Each row gives one of 12 point defects in crystals that contain oxygen. The columns hold the maximum gap near the Fermi level, maximum atomic spin moment and defect formation energy, as calculated with PBEsol in VASP 6.6.1.

| crystal | crystal structure | defect | max. gap near the Fermi level (eV) | max. spin moment of an atom (μB) | defect formation energy (eV) |
|---|---|---|---|---|---|
| Sr2MnO4 | I4/mmm | O interstitial, cell of 29 atoms | 0.40 | 2.5 | 1.1 |
| Ca2Ti2MnO8 | C2/m | H interstitial, cell of 27 atoms | 1.09 | 2.7 | 0.4 |
| Cr2O3 | R-3c | O interstitial, cell of 41 atoms | 1.26 | 2.5 | 6.3 |
| Mg2SnO4 | spinel | Mg vacancy, cell of 27 atoms | 1.60 | 0.3 | 9.4 |
| MgZnSn2O6 | R3 | Zn-on-Sn antisite (site 2 of 2), cell of 40 atoms | 1.71 | 0.2 | 4.3 |
| MgZnO2 | Pmc2_1 | Mg vacancy, cell of 31 atoms | 2.06 | 0.3 | 8.4 |
| Mg5ZnO6 | Cm | Mg vacancy (site 5 of 5), cell of 35 atoms | 2.73 | 0.2 | 8.2 |
| ZnAl4CdO8 | F-43m | Al vacancy, cell of 27 atoms | 2.77 | 0.4 | 11.5 |
| Y2TaNbO8 | P2 | Y vacancy (site 2 of 2), cell of 23 atoms | 3.48 | 0.1 | 13.7 |
| MgAl4CdO8 | F-43m | Mg-on-Al antisite, cell of 28 atoms | 3.59 | 0.1 | 3.2 |
| Na2SeO3 | P321 | Na vacancy (site 1 of 3), cell of 35 atoms | 4.08 | 0.0 | 3.8 |
| Ba2SrP2O8 | R-3m | Ba vacancy, cell of 25 atoms | 5.20 | 0.3 | 9.6 |

- Crystals with a larger maximum atomic spin moment mostly have a smaller maximum gap near the Fermi level. The tendency has exceptions.
- Compare the Al vacancy in ZnAl4CdO8 with the Zn-on-Sn antisite in MgZnSn2O6. The maximum atomic spin moment of the Al vacancy in ZnAl4CdO8 is larger, at 0.4 μB versus 0.2 μB. Its maximum gap near the Fermi level, at 2.77 eV versus 1.71 eV, is larger all the same.
- The Ba vacancy in Ba2SrP2O8 and the Y vacancy in Y2TaNbO8 form a further exception. The Ba vacancy in Ba2SrP2O8 has the larger maximum atomic spin moment, 0.3 μB against 0.1 μB, yet its maximum gap near the Fermi level is larger, 5.20 eV against 3.48 eV.
- The maximum gap near the Fermi level ranges from 0.40 eV for the O interstitial in Sr2MnO4 to 5.20 eV for the Ba vacancy in Ba2SrP2O8.

The defects are neutral. Their energies are for atoms exchanged with the pure elements.